Calculations with LAK in VASP were carried out for 11 crystals of three elements, and the resulting degree of spin polarisation near the Fermi level and net spin moment per atom are tabulated below. The calculations were performed on structures previously relaxed with PBEsol. It should be kept in mind that the mean atomic mass depends only on the formula and is not a computed result.

```json
[
  {"crystal": "DyFeCo4 (P-6m2)", "mean atomic mass (u)": 75.7, "degree of spin polarisation (%)": 80.44, "net moment per atom (μB)": 2.31},
  {"crystal": "AlFe3C (Pm-3m)", "mean atomic mass (u)": 41.3, "degree of spin polarisation (%)": 52.73, "net moment per atom (μB)": 1.22},
  {"crystal": "CrFeTe2 (P-3m1)", "mean atomic mass (u)": 90.8, "degree of spin polarisation (%)": 51.11, "net moment per atom (μB)": 1.32},
  {"crystal": "MnGaCo2 (Heusler)", "mean atomic mass (u)": 60.6, "degree of spin polarisation (%)": 45.34, "net moment per atom (μB)": 1.32},
  {"crystal": "FeNi2Si (Heusler)", "mean atomic mass (u)": 50.3, "degree of spin polarisation (%)": 32.54, "net moment per atom (μB)": 0.90},
  {"crystal": "NaNiTe2 (C2/c)", "mean atomic mass (u)": 84.2, "degree of spin polarisation (%)": 25.82, "net moment per atom (μB)": 0.18},
  {"crystal": "Fe3Mo3Sn2 (R-3m)", "mean atomic mass (u)": 86.6, "degree of spin polarisation (%)": 24.34, "net moment per atom (μB)": 0.82},
  {"crystal": "InFeMo (I4mm)", "mean atomic mass (u)": 88.9, "degree of spin polarisation (%)": 20.93, "net moment per atom (μB)": 0.65},
  {"crystal": "TiSiN (Pmn2_1)", "mean atomic mass (u)": 30.0, "degree of spin polarisation (%)": 15.10, "net moment per atom (μB)": 0.32},
  {"crystal": "NbCr2N3 (Immm)", "mean atomic mass (u)": 39.8, "degree of spin polarisation (%)": 11.40, "net moment per atom (μB)": 0.74},
  {"crystal": "FeRu2Sn (Heusler)", "mean atomic mass (u)": 94.2, "degree of spin polarisation (%)": 4.40, "net moment per atom (μB)": 1.12}
]
```

A tendency can be seen in the table: where the net spin moment per atom is larger, the degree of spin polarisation near the Fermi level is usually higher too. If FeRu2Sn is compared with NaNiTe2, the tendency is seen to be reversed. The net spin moment per atom of FeRu2Sn (1.12 μB) is larger than that of NaNiTe2 (0.18 μB), whereas its degree of spin polarisation near the Fermi level (4.40 %) is lower than that of NaNiTe2 (25.82 %). Of the crystals listed, DyFeCo4 has the highest degree of spin polarisation near the Fermi level (80.44 %), while FeRu2Sn has the lowest degree of spin polarisation near the Fermi level (4.40 %).